**Densities of crystals of three elements**

For 11 crystals of three elements I ran SevenNet-l3i5+D3(BJ) calculations in SevenNet to get the densities. The values are in the table. Unlike the other columns, the mean atomic mass is not computed but read off the formula.

```
crystal   structure  mean atomic mass (u)  density (g/cm³)
Al2PO5          P-1                  20.6            3.460
Mg3ZnO4       P-3m1                  25.3            3.753
Sn3CO8          R3m                  41.3            2.981
BaTiO3       C222_1                  46.6            5.759
Al2GaAs3       Imm2                  58.1            4.209
ZrHfS4         Pmmn                  66.3            5.412
RbLuO2         R-3m                  73.1            7.557
Ru2SiGe        P2_1                  75.7            9.317
NaInBr4        P3m1                  76.2            4.541
Mo2TeSe3       P3m1                  92.7            7.327
HgCdSe2       P-4m2                 117.7            6.696
```

The density of Ru2SiGe, 9.317 g/cm³, is the highest density here, while that of Sn3CO8, 2.981 g/cm³, is the lowest density. The mean atomic mass and the density tend to rise together in this table, although a few rows break the pattern. I note HgCdSe2 as an exception. Against Ru2SiGe, it has the higher mean atomic mass (117.7 u against 75.7 u), while its density is lower (6.696 g/cm³ against 9.317 g/cm³). The lower density of HgCdSe2 comes from the space its atoms take. The volume per atom is 29.2 Å³ for HgCdSe2 and 13.5 Å³ for Ru2SiGe, which more than offsets the heavier atoms of HgCdSe2. NaInBr4 and BaTiO3 also go against the trend. NaInBr4 has the higher mean atomic mass of the two (76.2 u against 46.6 u), but its density is lower than that of BaTiO3 (4.541 g/cm³ against 5.759 g/cm³). Although the atoms of NaInBr4 are heavier than those of BaTiO3, it comes out less dense, because each atom occupies 27.9 Å³ while in BaTiO3 it is 13.4 Å³. Similar mean atomic mass, different density: Ru2SiGe has 75.7 u and 9.317 g/cm³, NaInBr4 has 76.2 u and 4.541 g/cm³.